# Table of calculated density of states near the Fermi level and net spin moment per atom for crystals that contain manganese

The table below lists the density of states near the Fermi level and net spin moment per atom of 6 crystals that contain manganese, calculated at the WC level with Quantum ESPRESSO 7.5. Structural relaxation preceded these calculations and was done with PBEsol. The mean atomic mass given in the table follows from the composition alone and does not depend on the calculations.

| crystal | structure | DOS within 0.2 eV of the Fermi level (states/eV per atom) | net moment per atom (μB) | mean atomic mass (u) |
|---|---|---|---|---|
| Ti3MnS6 | R-3 | 0.433 | 0.29 | 39.1 |
| MnP | Pnma | 0.587 | 0.64 | 43.0 |
| SrMnAuAs2 | I-4m2 | 0.261 | 0.80 | 97.9 |
| SrLiMnAs2 | I-4m2 | 0.323 | 0.76 | 59.9 |
| MnCuP | P-62m | 0.690 | 0.53 | 49.8 |
| MnAlBi2O6 | R3 | 0.296 | 0.40 | 59.6 |

Across the table, the mean atomic mass generally follows the net spin moment per atom: where the net spin moment per atom is larger, the mean atomic mass is usually higher too. This trend does not hold for every pair, however. Of MnP and MnAlBi2O6, MnP has the larger net spin moment per atom (0.64 μB against 0.40 μB), yet its mean atomic mass (43.0 u) is lower than that of MnAlBi2O6 (59.6 u). Of all entries, SrMnAuAs2 shows the largest net spin moment per atom, 0.80 μB, and Ti3MnS6 the smallest, 0.29 μB.